The distance to the site's neighbours, change in volume per atom and substitution energy of bismuth-doped crystals

For this comparison I took 11 bismuth-doped crystals and calculated their distance to the site's neighbours, change in volume per atom and substitution energy with PBEsol, using the unnamed code.

| crystal | crystal structure | defect | mean distance to neighbours (Å) | change in volume (%) | substitution energy (eV) |
|---|---|---|---|---|---|
| SnPb5Te4S2 | Pm | Bi-doped, cell of 24 atoms | 3.0556 | -0.08 | 0.780 |
| ZnAg2GeTe4 | I-4 | Bi-doped, cell of 32 atoms | 2.7492 | 0.32 | 1.117 |
| CdCu2GeTe4 | I-42m | Bi-doped, cell of 32 atoms | 2.7043 | 0.36 | 0.984 |
| SnPbSe2 | P1 | Bi-doped, cell of 24 atoms | 2.9866 | 0.45 | 0.764 |
| Se | P3_121 | Bi-doped, −2.25% biaxial strain in the (0001) plane, cell of 27 atoms | 2.7450 | 0.62 | -0.011 |
| SiGe | P2_1/m | Bi-doped, +2% biaxial strain in the (001) plane, cell of 32 atoms | 2.6989 | 0.64 | 1.231 |
| Ca3GeO | Imma | Bi-doped, cell of 30 atoms | 3.3817 | 1.15 | -0.140 |
| GaAs | wurtzite | Bi-doped, cell of 48 atoms | 2.6471 | 1.39 | 1.136 |
| Zn5Be2Se3S4 | R3m | Bi-doped, cell of 42 atoms | 2.5335 | 1.54 | 3.353 |
| CuAgHgSiSe4 | I-4 | Bi-doped, cell of 32 atoms | 2.8512 | 1.66 | 0.724 |
| SiC | R3m | Bi-doped, cell of 40 atoms | 2.1540 | 3.28 | 6.292 |

Of all the crystals in the table, Bi-doped Ca3GeO has the largest distance to the site's neighbours, 3.3817 Å. The smallest distance to the site's neighbours, 2.1540 Å, belongs to Bi-doped SiC. Crystals with a higher substitution energy mostly turn out to have a smaller distance to the site's neighbours. The tendency does not hold for Bi-doped SnPb5Te4S2 compared with Bi-doped Se. Although the substitution energy of Bi-doped SnPb5Te4S2 is higher (0.780 eV against -0.011 eV), its distance to the site's neighbours, 3.0556 Å, is larger than the 2.7450 Å of Bi-doped Se. The defects are neutral, and their energies are for atoms exchanged with the pure elements.